The 12 crystals of space group C2 that contain oxygen considered here were each calculated with PET-OMat-S, using UPET, and their density, bulk modulus and longitudinal speed of sound are collected in the table.

```
crystal       density (g/cm³)  bulk modulus (GPa)  longitudinal speed of sound (km/s)
HfSiGe2O8                 3.7                  10                                 3.1
HfV2O6                    3.4                   9                                 2.4
V2MnCdO7                  4.1                  83                                 5.4
Nb2ZnCdO7                 4.7                  77                                 4.7
HfAg2WO6                  6.6                  59                                 3.5
WSiGe2O8                  3.9                  10                                 2.9
Na2HfWO6                  5.9                  67                                 4.2
Si3GeO8                   2.6                  16                                 4.9
Zr2HfO6                   3.3                  30                                 3.6
Ti3GeO8                   2.0                  92                                 7.7
Li8V2SbAsO12              4.0                  94                                 6.3
Hf3GeO8                   3.7                  82                                 5.3
```

Crystals with a higher bulk modulus tend to have a higher longitudinal speed of sound as well, although the trend is not without exceptions. An exception is HfAg2WO6. Its bulk modulus (59 GPa) is higher than that of Si3GeO8 (16 GPa), yet its longitudinal speed of sound, 3.5 km/s, is lower than the 4.9 km/s of Si3GeO8.

Among the crystals in the table, Li8V2SbAsO12 has the highest bulk modulus, at 94 GPa, and HfV2O6 has the lowest bulk modulus, at 9 GPa. Taking separately the 3 crystals that contain silicon, one finds a mean bulk modulus of 12 GPa for them and of 66 GPa for the rest.